### Calculated band gap and effective electron mass for crystals of three elements

Below you'll find 9 crystals of three elements with their band gap and effective electron mass. These are calculated values. The method was RPBE, run in GPAW 26.7.0. The geometries come from an earlier relaxation with r2SCAN. That is not the method behind the values here.

| crystal | structure | band gap (eV) | electron mass (mₑ) |
|---|---|---|---|
| SiGeO4 | I-4 | 5.06 | 0.56 |
| SnSiO4 | I-4 | 3.49 | 0.62 |
| SrTiO3 | cubic perovskite | 1.94 | 0.58 |
| In2Pb2O5 | Ima2 | 1.40 | 0.43 |
| AlIn5P6 | Cm | 1.07 | 0.09 |
| Al3Sb2As | Cm | 0.87 | 0.11 |
| LuVS4 | I4_1/amd | 0.64 | 0.57 |
| B2PN | P3m1 | 0.52 | 0.42 |
| MgHgSe2 | P6_3mc | 0.38 | 0.06 |

For effective electron mass, SnSiO4 is at the top with 0.62 mₑ. MgHgSe2 is at the bottom with 0.06 mₑ. Crystals with a larger effective electron mass mostly have a larger band gap as well. It is a tendency, not a strict rule. SrTiO3 and SiGeO4 go against this. SrTiO3 has the larger effective electron mass, 0.58 mₑ against 0.56 mₑ. Yet its band gap is smaller, 1.94 eV against 5.06 eV. Likewise, LuVS4 and In2Pb2O5 do not follow it. For effective electron mass, LuVS4 comes out at 0.57 mₑ and In2Pb2O5 at 0.43 mₑ, so LuVS4 has the larger effective electron mass. For band gap, LuVS4 gives 0.64 eV and In2Pb2O5 gives 1.40 eV, so the band gap of LuVS4 is smaller. Split the table by whether the crystals contain oxygen. The 4 that do average 0.55 mₑ in effective electron mass, the others 0.25 mₑ.

Keep in mind that RPBE tends to give band gaps below the measured values.